Table of volume per atom, formation energy and density: crystals that contain niobium

We ran r2SCAN calculations in VASP for 11 crystals that contain niobium, and the table shows the resulting volume per atom, formation energy and density. Keep in mind that the mean atomic mass comes from the chemical formula, not from the calculations.

```
crystal            volume per atom (Å³)  formation energy (eV/atom)  density (g/cm³)  mean atomic mass (u)
Nb2CuRu (P4/mmm)                   15.4                       -0.04              9.4                 87.61
Nb2AlC (P6_3/mmc)                  14.5                       -0.63              6.4                 56.20
Hf3NbO8 (P-4m2)                    10.8                       -3.55              9.7                 63.03
HfNbCN (P-6m2)                     13.5                       -1.10              9.2                 74.35
Ti2NbVN4 (C2/m)                     9.7                       -1.58              6.4                 36.95
HfTi4NbC6 (P3m1)                   10.8                       -0.98              6.9                 44.58
Hf2Nb3C2N3 (Imm2)                  11.3                       -1.26             10.3                 70.17
Nb2CN (Imma)                       11.0                       -0.97              8.0                 52.96
Hf2TaNb2N5 (Imm2)                  11.0                       -1.49             11.9                 79.38
Nb2Se5 (Pbam)                      30.2                       -0.56              4.6                 82.95
TaNbW (Amm2)                       17.2                       -0.04             14.7                152.57
```

As a rule of thumb for this set, the larger the volume per atom, the higher the formation energy, with some exceptions. One exception is HfNbCN. Its volume per atom is larger than that of Nb2CN (13.5 Å³ against 11.0 Å³), yet its formation energy is lower (-1.10 eV/atom against -0.97 eV/atom).

A further case is Hf2Nb3C2N3 compared with HfTi4NbC6. Here Hf2Nb3C2N3 has the larger volume per atom, 11.3 Å³ against 10.8 Å³, and still its formation energy (-1.26 eV/atom) is lower than that of HfTi4NbC6 (-0.98 eV/atom). Hf3NbO8 and Nb2CN have nearly the same volume per atom (10.8 Å³ and 11.0 Å³), but their formation energies clearly differ: -3.55 eV/atom against -0.97 eV/atom. These calculations cover properties, not whether a crystal can be made, and some of the crystals listed are purely hypothetical.